**Point defects in crystals that contain hafnium: calculated distance to the site's neighbours and change in volume per atom**

For 8 point defects in crystals that contain hafnium we calculated the distance to the site's neighbours and change in volume per atom with PBEsol, using VASP, and the results are collected in the table below.

```
crystal	crystal structure	defect	mean distance to neighbours (Å)	change in volume (%)
HfTi5N6	P2/m	10% Pb	2.3542	6.161
HfNi2	cubic Laves	Ti-doped, cell of 24 atoms	2.8245	-1.000
Zr2HfN3	P-3m1	8.33% Nb	2.2896	-0.622
Hf3CN2	P-3m1	5.56% B	2.2786	0.709
Ba2ZrHfO6	P4/mmm	F-doped, cell of 30 atoms	2.2148	0.555
HfO2	P4_2/nmc	12.5% Sc	2.0965	0.095
Sr2HfSnO6	C2/m	Al-doped, cell of 40 atoms	1.9552	-1.897
HfTiAl4O10	Amm2	10% N	2.0797	0.379
```

Of all the crystals listed, HfTi5N6 with 10% Pb has the largest change in volume per atom (6.161 %) and Al-doped Sr2HfSnO6 the smallest (-1.897 %). Sorting the crystals by distance to the site's neighbours gives no clear ordering of the change in volume per atom. The 3 crystals that contain nitrogen have a mean change in volume per atom of 2.083 %, compared with -0.374 % for the others.